## Calculated values of substitution energy and maximum gap near the Fermi level across point defects in crystals that contain scandium

Using Quantum ESPRESSO 7.5 at the PBEsol level, we calculated the substitution energy and maximum gap near the Fermi level of 13 point defects in crystals that contain scandium. The results are tabulated below.

| crystal | crystal structure | defect | substitution energy (eV) | max. gap near the Fermi level (eV) |
|---|---|---|---|---|
| YSc2InN4 | I4/mmm | S-doped, cell of 32 atoms | 0.585 | 0.4 |
| Sc3Al2N5 | R-3m | Sn-doped, cell of 40 atoms | 3.426 | 0.5 |
| YScInN3 | P3m1 | Ti-doped, cell of 24 atoms | 1.100 | 0.8 |
| Y2ScInN4 | I-4m2 | Sn-doped, cell of 32 atoms | 0.526 | 0.8 |
| Sc5InN6 | P2/m | Al-doped, cell of 24 atoms | 2.190 | 0.7 |
| ScAlN2 | R-3m | C-doped, cell of 28 atoms | 4.263 | 0.4 |
| Sc2Al2InN5 | R3m | Pb-doped, cell of 40 atoms | 2.648 | 0.5 |
| NaScO2 | I4_1/amd | Zr-doped, cell of 32 atoms | 1.585 | 3.5 |
| Y2ScGaN4 | R-3m | Ca-doped, cell of 32 atoms | 2.333 | 0.6 |
| ScTaSiGeO8 | I-4m2 | Nb-doped, cell of 48 atoms | 0.715 | 3.3 |
| YSc4InN6 | C2/m | Hf-doped, cell of 36 atoms | -0.217 | 0.7 |
| Sc2O3 | C2/m | P-doped, cell of 45 atoms | 7.812 | 1.3 |
| ScAlGaN3 | I4mm | Zn-doped, −2% biaxial strain in the (001) plane, cell of 30 atoms | 3.733 | 0.8 |

The highest substitution energy in the table belongs to P-doped Sc2O3, at 7.812 eV, and the lowest to Hf-doped YSc4InN6, at -0.217 eV. In this table, the maximum gap near the Fermi level and the substitution energy show no clear relationship.

Each defect is neutral, and its energy assumes that atoms are exchanged with the pure elements.